This memo covers 10 crystals of space group P4/mmm. Their formation energy, density and volume per atom were calculated with the unnamed plane-wave code using r2SCAN+D3(BJ), and the results are tabulated below. Mean atomic mass is included for reference. It is set by the formula and is not a calculated quantity.

| crystal | formation energy (eV/atom) | mean atomic mass (u) | density (g/cm³) | volume per atom (Å³) |
|---|---|---|---|---|
| Ta2Al5Pt | -0.3212 | 86.49 | 9.2 | 15.595 |
| LaZr2CuO6 | -3.0244 | 48.09 | 5.9 | 13.643 |
| LaHf2CuO6 | -3.0879 | 65.54 | 8.1 | 13.411 |
| LaTi2CuO6 | -2.9354 | 39.42 | 5.7 | 11.454 |
| SrZrSO2 | -3.0156 | 48.58 | 4.6 | 17.632 |
| GaAgO2 | -0.8536 | 52.40 | 6.9 | 12.581 |
| Ca2ScTaO6 | -3.3728 | 40.21 | 5.2 | 12.744 |
| Cs2AuPCl6 | -1.2623 | 70.65 | 4.3 | 27.063 |
| Ca2TaInO6 | -2.7977 | 47.19 | 5.9 | 13.209 |
| Ca2TaAlO6 | -3.3197 | 38.41 | 5.6 | 11.441 |

A higher mean atomic mass tends to go with a larger volume per atom, although not in every case. This does not hold for every pair. LaHf2CuO6 has the higher mean atomic mass (65.54 u against 48.58 u for SrZrSO2), yet its volume per atom is smaller: 13.411 Å³ against 17.632 Å³. Another departure from the trend is seen with GaAgO2 and LaZr2CuO6. The mean atomic mass of GaAgO2 is higher than that of LaZr2CuO6 (52.40 u against 48.09 u), but the volume per atom of GaAgO2 is smaller, at 12.581 Å³ compared with 13.643 Å³. In the series LaTi2CuO6 11.454 Å³, LaZr2CuO6 13.643 Å³, LaHf2CuO6 13.411 Å³, one element is replaced by the next one down its group, but the volume per atom neither rises nor falls throughout. The largest volume per atom belongs to Cs2AuPCl6 (27.063 Å³) and the smallest to Ca2TaAlO6 (11.441 Å³).